Formation energy, volume per atom and density for a set of crystals of two elements

This table holds calculated values for 8 crystals of two elements. It gives their formation energy, volume per atom and density. r2SCAN in VASP 6.6.1 was used. The column for mean atomic mass follows directly from each formula.

| crystal | formation energy (eV/atom) | mean atomic mass (u) | volume per atom (Å³) | density (g/cm³) |
|---|---|---|---|---|
| Na3N (ReO3 type) | 0.1667 | 21 | 26.036 | 1.323 |
| Rb3Bi (P6_3/mmc) | -0.3849 | 116 | 49.502 | 3.903 |
| WS3 (P6/mmm) | -0.0945 | 70 | 27.586 | 4.214 |
| BaGa5 (P6/mmm) | -0.2867 | 81 | 22.427 | 5.997 |
| MoN (zinc blende) | -0.1633 | 55 | 12.438 | 7.340 |
| Ag2S (P2_12_12_1) | -0.1062 | 83 | 18.272 | 7.506 |
| Co3C (Pnma) | 0.1746 | 47 | 9.032 | 8.678 |
| RuGe2 (I4/mcm) | -0.0906 | 82 | 15.528 | 8.781 |

Crystals with a larger volume per atom mostly have a lower density. The tendency does not hold for Rb3Bi and Na3N. The volume per atom of Rb3Bi is larger (49.502 Å³, against 26.036 Å³ for Na3N). Its density is higher (3.903 g/cm³, against 1.323 g/cm³). The atoms of Rb3Bi take more room than those of Na3N. They are also heavier, with a mean atomic mass of 116 u against 21 u. That makes Rb3Bi the denser of the two. The volume per atom ranges from 9.032 Å³ for Co3C to 49.502 Å³ for Rb3Bi.